**Density of states near the Fermi level and Fermi velocity of crystals with the rock-salt structure**

Table 1 lists the density of states near the Fermi level and Fermi velocity of 14 crystals with the rock-salt structure, calculated at the rSCAN level with GPAW. The crystal structures used here had previously been relaxed with PBEsol. Unlike the other columns, the mean atomic mass is obtained from the formula rather than from the calculations.

| crystal | DOS within 0.2 eV of the Fermi level (states/eV per atom) | mean atomic mass (u) | mean Fermi velocity (×10⁵ m/s) |
|---|---|---|---|
| HfN | 0.289 | 96.2 | 11.4 |
| ZrN | 0.317 | 52.6 | 10.6 |
| BP | 0.351 | 20.9 | 11.6 |
| TiN | 0.395 | 30.9 | 7.5 |
| NbN | 0.459 | 53.5 | 8.8 |
| InP | 0.483 | 72.9 | 7.1 |
| LaS | 0.517 | 85.5 | 7.7 |
| InAs | 0.522 | 94.9 | 8.1 |
| HgTe | 0.529 | 164.1 | 8.1 |
| ScSe | 0.568 | 62.0 | 7.0 |
| LaSe | 0.570 | 108.9 | 7.2 |
| CrN | 0.617 | 33.0 | 2.4 |
| LaTe | 0.641 | 133.3 | 7.0 |
| NiSe | 0.649 | 68.8 | 7.5 |

With few exceptions, the Fermi velocity is lower where the density of states near the Fermi level is higher. One departure from this trend involves NiSe and ScSe: although the density of states near the Fermi level of NiSe is higher (0.649 states/eV per atom versus 0.568 states/eV per atom), its Fermi velocity, 7.5 ×10⁵ m/s, is higher than that of ScSe, 7.0 ×10⁵ m/s. A steady rise of the density of states near the Fermi level is seen when one element is replaced by the next heavier one of its group: LaS 0.517 states/eV per atom, LaSe 0.570 states/eV per atom, LaTe 0.641 states/eV per atom. The density of states near the Fermi level ranges from 0.289 states/eV per atom for HfN to 0.649 states/eV per atom for NiSe.